The table lists the density, volume per atom and minimum direct gap of 11 crystals that contain magnesium, calculated with PBE in VASP.

```
crystal            structure  density (g/cm³)  volume per atom (Å³)  minimum direct gap (eV)
MgCdPb2O6                 R3            7.902                  13.6                     0.33
MgHfO3      cubic perovskite            6.181                  13.5                     1.14
Mg2HgO3                   Cm            5.909                  13.9                     0.63
MgCd3O4                 P3m1            5.566                  15.9                     0.19
MgSnO2                   R3m            4.779                  15.2                     0.64
Mg2GeSe3               P-3m1            4.566                  21.7                     1.21
Li2MgNb2O7            I4/mmm            3.954                  11.8                     2.10
Mg3Sb2                 Pn-3m            3.538                  29.7                     0.36
Mg4ScNbO8                I-4            3.126                  13.8                     3.55
MgZnS2                    Cm            2.953                  21.6                     2.71
Mg5Zn3SeS7              P3m1            2.877                  22.4                     1.96
```

- Crystals with a larger minimum direct gap mostly have a lower density.
- Compare MgHfO3 with Mg3Sb2: the minimum direct gap is 1.14 eV for MgHfO3 and 0.36 eV for Mg3Sb2, while the density is 6.181 g/cm³ and 3.538 g/cm³. So the crystal with the larger minimum direct gap here has the higher density.
- The smallest minimum direct gap belongs to MgCd3O4 (0.19 eV), the largest minimum direct gap to Mg4ScNbO8 (3.55 eV).